## Results for ruthenium vacancies: density of states near the Fermi level and defect formation energy

Every value in the table below is a calculated one: VASP 6.6.1 was used with PBE to obtain the density of states near the Fermi level and defect formation energy of 14 ruthenium vacancies.

```
crystal,crystal structure,defect,DOS within 0.4 eV of the Fermi level (states/eV per atom),defect formation energy (eV)
PtRu5,P-6m2,"Ru vacancy (site 3 of 3), +1.5% biaxial strain in the (0001) plane, cell of 23 atoms",1.166,3.1
Ru6WMo,P-6m2,"Ru vacancy (site 2 of 2), cell of 23 atoms",1.013,2.7
RuO2,P4_2/mnm,"Ru vacancy, cell of 23 atoms",0.564,2.6
LaRu2Si2,I4/mmm,"Ru vacancy, cell of 24 atoms",0.570,2.6
NbRu3O8,Cmmm,"Ru vacancy (site 1 of 2), cell of 23 atoms",0.565,2.5
TaNb2Ru9,P4/mmm,"Ru vacancy (site 3 of 4), cell of 23 atoms",1.162,2.4
NbAlRu2,P4/mmm,"Ru vacancy, cell of 31 atoms",0.374,2.2
SrRuO3,Cmcm,"Ru vacancy, cell of 29 atoms",0.733,2.2
MgRuSn4,I4/mcm,"Ru vacancy, cell of 23 atoms",0.373,2.0
RhRu,R-3m,"Ru vacancy, cell of 31 atoms",1.196,1.9
BaRu2As2,I4/mmm,"Ru vacancy, cell of 24 atoms",0.482,1.0
Pt2Ru,Immm,"Ru vacancy, cell of 26 atoms",1.337,0.7
TaRuN,P4/nmm,"Ru vacancy, cell of 23 atoms",0.585,0.5
BaCuRuAs2,I-4m2,"Ru vacancy, cell of 24 atoms",0.728,0.3
```

In this table the density of states near the Fermi level and the defect formation energy show no clear relation to each other. The defect energies in this report are for neutral defects, with atoms exchanged with the pure elements.